Properties of crystals of space group C2/m: mean nearest-neighbour distance and density

Calculations with PBE in VASP supplied the mean nearest-neighbour distance and density shown below for 11 crystals of space group C2/m. The mean atomic mass requires no calculation beyond the formula itself.

```
crystal,mean nearest-neighbour distance (Å),mean atomic mass (u),density (g/cm³)
Ta3AlCo8,2.48,87,11.70
InAg,2.91,111,8.48
Hf2WSnS8,2.48,76,5.45
ScTaPb2S6,2.56,83,5.97
Sn3SeS2,2.92,83,5.37
Sn4SeS3,2.93,81,5.25
Mg3Zn2Be3S8,2.27,30,2.89
Ba2BiSbO6,2.20,70,7.21
Ba2TaBiO6,2.19,76,7.77
TiC3O8,1.55,18,3.00
Na2VF6,1.95,23,2.70
```

The density is highest for Ta3AlCo8 and lowest for Na2VF6, the two values being 11.70 g/cm³ and 2.70 g/cm³. A higher density generally goes with a higher mean atomic mass in this table, with some exceptions. Compared with Sn3SeS2, Ba2BiSbO6 has the higher density (7.21 g/cm³ against 5.37 g/cm³) and yet the lower mean atomic mass (70 u against 83 u). That Sn3SeS2 is less dense than Ba2BiSbO6 while having heavier atoms is explained entirely by the greater room its atoms occupy, 25.7 Å³ per atom compared with 16.1 Å³. Density is mean atomic mass over volume per atom. Crystals that contain tantalum, 3 in number, show a mean density of 8.48 g/cm³, compared with 5.04 g/cm³ for the rest.